Computed maximum gap near the Fermi level, change in volume per atom and distance to the site's neighbours for point defects in crystals that contain indium

For 15 point defects in crystals that contain indium, the maximum gap near the Fermi level, change in volume per atom and distance to the site's neighbours were calculated with PBE using VASP 6.6.1 and are given below.

| crystal | crystal structure | defect | max. gap near the Fermi level (eV) | change in volume (%) | mean distance to neighbours (Å) |
|---|---|---|---|---|---|
| ScIn3O6 | R3 | Ga-doped, cell of 30 atoms | 2.06 | -2.2 | 2.08 |
| ScGaIn2O6 | R3 | Sr-doped, cell of 40 atoms | 1.98 | 2.4 | 2.45 |
| Al2GaInN4 | Cm | 12.5% Mg | 1.64 | 1.3 | 2.07 |
| ZnAlInO4 | R3m | Ge-doped, cell of 28 atoms | 1.35 | 2.4 | 1.92 |
| ScAl2InN4 | R3m | S-doped, cell of 32 atoms | 1.31 | 4.1 | 2.40 |
| Al3GaIn2N6 | P3m1 | Zn-doped, cell of 48 atoms | 1.09 | -0.1 | 2.05 |
| YScInN3 | I4mm | Al-doped, cell of 30 atoms | 1.08 | -0.5 | 2.31 |
| LiInO2 | I4_1/amd | 25% Zn | 1.06 | 2.8 | 2.18 |
| GaInO3 | Cm | 8.33% N | 0.81 | 2.0 | 2.14 |
| MgGaInO4 | R3m | Sb-doped, cell of 28 atoms | 0.74 | 5.5 | 2.19 |
| Sc4InN5 | R-3m | 6.67% O | 0.65 | -0.3 | 2.31 |
| AlInP2 | P-4m2 | 12.5% Ge | 0.55 | 1.9 | 2.55 |
| AlInAs2 | R3m | Zn-doped, −1.2% biaxial strain in the (0001) plane, cell of 28 atoms | 0.43 | -0.4 | 2.47 |
| AlGaInN3 | P3m1 | Ge-doped, cell of 24 atoms | 0.30 | 1.8 | 1.99 |
| AlIn2As2P | Cm | 25% Si | 0.28 | 0.8 | 2.55 |

At the extremes of change in volume per atom lie Sb-doped MgGaInO4, with 5.5 %, and Ga-doped ScIn3O6, with -2.2 %. No consistent trend connects the maximum gap near the Fermi level with the change in volume per atom here. Although Al-doped YScInN3 and LiInO2 with 25% Zn share almost the same maximum gap near the Fermi level (1.08 eV, 1.06 eV), their changes in volume per atom differ clearly, at -0.5 % and 2.8 %.